For 14 crystals that contain fluorine, we calculated volume per atom and density with r2SCAN+D4, using the unnamed code. The results are given in the following table. The mean atomic mass requires no calculation of the crystal. It is obtained from the formula alone.

```
crystal          structure  mean atomic mass (u)  volume per atom (Å³)  density (g/cm³)
Cs3TeF               Pm-3m                   109                39.484            4.587
Cs6TeSF2             Fm-3m                   100                37.632            4.391
Cs3SF                Pm-3m                    90                35.648            4.190
HgF2              fluorite                    80                14.129            9.347
RbPF6                  R-3                    29                13.877            3.447
RbZnF3    cubic perovskite                    42                13.768            5.014
CaF2              fluorite                    26                13.334            3.241
CaCdF4              P4/mmm                    38                13.147            4.810
NaF              rock salt                    21                12.057            2.891
ZnF2              P4_2/mnm                    34                11.453            4.996
ZnF2                  Pbcn                    34                11.246            5.088
MgZnF4              I4_1md                    28                11.118            4.124
MgF2                rutile                    21                10.774            3.201
MgF2              P4_2/mnm                    21                10.773            3.201
```

There is a general tendency for the volume per atom to be larger in crystals whose mean atomic mass is higher. Not every pair follows the rule. For ZnF2 (Pbcn) the mean atomic mass is 34 u and for CaF2 it is 26 u, yet the volume per atom of ZnF2 (Pbcn) (11.246 Å³) is smaller than that of CaF2 (13.334 Å³). Averaged over the 3 crystals that contain caesium, the volume per atom is 37.588 Å³. For the remaining crystals the average is 12.334 Å³.